# A table of bulk modulus, formation energy and minimum optical phonon frequency for crystals of space group Pmm2

Each row is one of 6 crystals of space group Pmm2, and the columns give its bulk modulus, formation energy and minimum optical phonon frequency as calculated with PBE using CP2K.

| crystal | bulk modulus (GPa) | formation energy (eV/atom) | min. optical phonon at Γ (cm⁻¹) |
|---|---|---|---|
| PdIrSi2 | 191.3 | -0.491 | 108.3 |
| AlGaPN | 111.8 | -0.489 | 121.9 |
| AlGaSbAs | 53.5 | -0.277 | 65.3 |
| CdHgTeS | 42.9 | -0.427 | 16.1 |
| GeSn2Pb | 34.4 | 0.121 | 32.6 |
| GeSn2Pb5 | 29.4 | 0.183 | 12.4 |

Start with the extremes: the formation energy is highest for GeSn2Pb5, at 0.183 eV/atom, and lowest for PdIrSi2, at -0.491 eV/atom. In most cases a crystal with a higher formation energy than another has a lower bulk modulus.

One pair that goes against it is AlGaSbAs (formation energy -0.277 eV/atom, bulk modulus 53.5 GPa) and CdHgTeS (formation energy -0.427 eV/atom, bulk modulus 42.9 GPa). AlGaSbAs has the higher formation energy, yet its bulk modulus is higher. With -0.491 eV/atom and -0.489 eV/atom, PdIrSi2 and AlGaPN are close in formation energy, yet their bulk modulus is quite different, 191.3 GPa and 111.8 GPa.